Computed values of minimum direct gaps for crystals of space group P1

For 14 crystals of space group P1, the minimum direct gaps were calculated with PBEsol, using Quantum ESPRESSO, and the results are collected in the following table. The mean atomic mass is not a result of the calculations but follows directly from the chemical formula.

| crystal | minimum direct gap (eV) | mean atomic mass (u) |
|---|---|---|
| La2YScBe4O10 | 4.27 | 33.76 |
| GeO2 | 3.76 | 34.88 |
| TiO2 | 3.69 | 26.62 |
| K2Li8NbSbO10 | 3.62 | 23.11 |
| ScInSiSnO7 | 2.90 | 38.05 |
| Mg4Hf2SiGeN8 | 2.89 | 41.69 |
| Mg4Si2GeSnN8 | 2.88 | 28.55 |
| SnO2 | 2.39 | 50.24 |
| NaLiLa2Ti4O12 | 2.30 | 34.56 |
| GeSnSeS3 | 1.72 | 61.08 |
| PtSi3P2 | 1.17 | 56.88 |
| Al12BiSb2As3P6 | 0.61 | 49.45 |
| Ga3In2AsN4 | 0.21 | 56.98 |
| Ga6Sb2As3P | 0.20 | 76.47 |

If the crystals are compared pairwise, the one with the larger minimum direct gap mostly has the lower mean atomic mass. If La2YScBe4O10 is compared with K2Li8NbSbO10, the tendency is seen to be reversed. The minimum direct gap of La2YScBe4O10 (4.27 eV) is larger than that of K2Li8NbSbO10 (3.62 eV), whereas its mean atomic mass (33.76 u) is higher than that of K2Li8NbSbO10 (23.11 u).